## Calculated maximum atomic spin moment and formation energy of crystals that contain chromium

For 13 crystals that contain chromium, we calculated maximum atomic spin moment and formation energy with PBE, using VASP. The results are given in the following table. Only the mean atomic mass is not a calculated quantity here. It is fixed by the formula.

| crystal | structure | max. spin moment of an atom (μB) | formation energy (eV/atom) | mean atomic mass (u) |
|---|---|---|---|---|
| Cr3Al9Si | P6_3/mmc | 0.00 | -0.183 | 32.8 |
| CrNiP8 | P-31c | 0.00 | -0.242 | 35.8 |
| Cr21Mo2C6 | Fm-3m | 0.18 | -0.092 | 46.8 |
| CrCoSi2 | P2_1 | 0.49 | -0.409 | 41.8 |
| Cr3Co2Si | Fd-3m | 0.81 | -0.028 | 50.3 |
| HfCrNi2B2 | P-62m | 1.19 | -0.473 | 61.6 |
| Cr4SiSb2 | I4/mcm | 1.41 | 0.064 | 68.5 |
| La2Cr2Fe15 | R-3m | 2.21 | 0.090 | 64.2 |
| SrNbCrGeO6 | F-43m | 2.62 | -2.191 | 40.1 |
| Lu3Cr2Ge3 | Cmcm | 2.76 | -0.506 | 105.8 |
| ZrCrAgS4 | P2/m | 2.82 | -0.916 | 54.2 |
| SrCrIn4 | Cmcm | 3.52 | -0.093 | 99.8 |
| LaCrPb | P6_3/mmc | 3.72 | -0.039 | 132.7 |

The 4 crystals that contain silicon have a mean maximum atomic spin moment of 0.68 μB, the others one of 2.11 μB. There is a general tendency for the mean atomic mass to be higher in crystals whose maximum atomic spin moment is larger. An exception is found in SrNbCrGeO6 and Cr3Co2Si. The maximum atomic spin moment is 2.62 μB for SrNbCrGeO6 and 0.81 μB for Cr3Co2Si, so SrNbCrGeO6 has the larger maximum atomic spin moment, while its mean atomic mass, 40.1 u, is lower than that of Cr3Co2Si, 50.3 u.